### Calculated density, formation energy and maximum atomic spin moment for crystals that contain vanadium

Here we look at 6 crystals that contain vanadium. For each one, the table gives the density, formation energy and maximum atomic spin moment, calculated with PBE using VASP 6.6.1.

| crystal | structure | density (g/cm³) | formation energy (eV/atom) | max. spin moment of an atom (μB) |
|---|---|---|---|---|
| Li3VF6 | R-3 | 2.837 | −2.9226 | 1.857 |
| TaNb2VO8 | P-1 | 6.448 | −2.5762 | 2.072 |
| HfV2MoO8 | Cmmm | 6.288 | −2.4938 | 1.382 |
| Hf2TiVS8 | Pm | 4.409 | −1.1366 | 1.012 |
| V3MnFe4Co4Si4 | P-43m | 7.214 | −0.4678 | 2.930 |
| V3Al3BiSb2 | C2 | 7.170 | 0.0225 | 0.550 |

The formation energy and the density tend to go together here. In most cases, a crystal whose formation energy is higher also has a density that is higher, although there can be exceptions. One exception is given by Hf2TiVS8 and TaNb2VO8, with values of formation energy of −1.1366 eV/atom and −2.5762 eV/atom and values of density of 4.409 g/cm³ and 6.448 g/cm³. Here the crystal with the higher formation energy, Hf2TiVS8, has the lower density. Of all the crystals in the table, V3MnFe4Co4Si4 has the highest density, at 7.214 g/cm³, and Li3VF6 has the lowest density, at 2.837 g/cm³.